**Volumes per atom of crystals of three elements**

Here are the calculated volumes per atom of 6 crystals of three elements. Method: PBE, run in VASP. Mean atomic masses come from the formulas, not from the calculations.

```
crystal            volume per atom (Å³)  mean atomic mass (u)
SbAsN2 (P6/mmm)                   16.84                 56.17
Be2TlSi2 (I4/mmm)                 16.10                 55.71
Li2Y2Sn (P6/mmm)                  31.15                 62.08
Al3B2P5 (I-4m2)                   16.96                 25.74
HfAu3Sb2 (P6/mmm)                 22.66                168.82
Ga3InP4 (I-42m)                   22.15                 55.99
```

The largest volume per atom is found for Li2Y2Sn (31.15 Å³), the smallest volume per atom for Be2TlSi2 (16.10 Å³). Crystals with a higher mean atomic mass mostly have a larger volume per atom as well. Not all crystals follow this. SbAsN2 has a higher mean atomic mass than Al3B2P5, 56.17 u against 25.74 u. Its volume per atom, 16.84 Å³, is still smaller than the 16.96 Å³ of Al3B2P5. The mean atomic mass of Be2TlSi2 is 55.71 u, close to the 55.99 u of Ga3InP4. Yet the volume per atom is 16.10 Å³ for Be2TlSi2 and 22.15 Å³ for Ga3InP4.